# Results for crystals that contain scandium: minimum direct gap, effective electron mass and formation energy

For 9 crystals that contain scandium, the minimum direct gap, effective electron mass and formation energy were calculated with PBE, using CP2K 2026.2. The results are given in the table below.

| crystal | minimum direct gap (eV) | electron mass (mₑ) | formation energy (eV/atom) |
|---|---|---|---|
| YSc3GaN5 (Cm) | 1.2 | 0.30 | -1.482 |
| ScPS4 (I-4) | 1.6 | 1.43 | -0.810 |
| Sc2GaN3 (Cm) | 1.8 | 0.72 | -1.304 |
| LaSc2BiO6 (P3m1) | 2.0 | 0.60 | -2.675 |
| Sc3Zn2InO8 (Cm) | 2.2 | 0.33 | -2.506 |
| Sc2TiPbO6 (Pmn2_1) | 2.2 | 2.25 | -2.806 |
| Y2ScAl2N5 (R3m) | 2.5 | 0.30 | -1.326 |
| ScGa2BN4 (Pm) | 2.5 | 0.33 | -0.717 |
| ScCuSi2O6 (C2/c) | 2.9 | 0.79 | -2.469 |

Knowing the formation energy of a crystal in this table says little about its effective electron mass. The formation energy ranges from -2.806 eV/atom for Sc2TiPbO6 to -0.717 eV/atom for ScGa2BN4. The mean formation energy is -2.614 eV/atom for the 4 crystals that contain oxygen, and -1.128 eV/atom for all the others.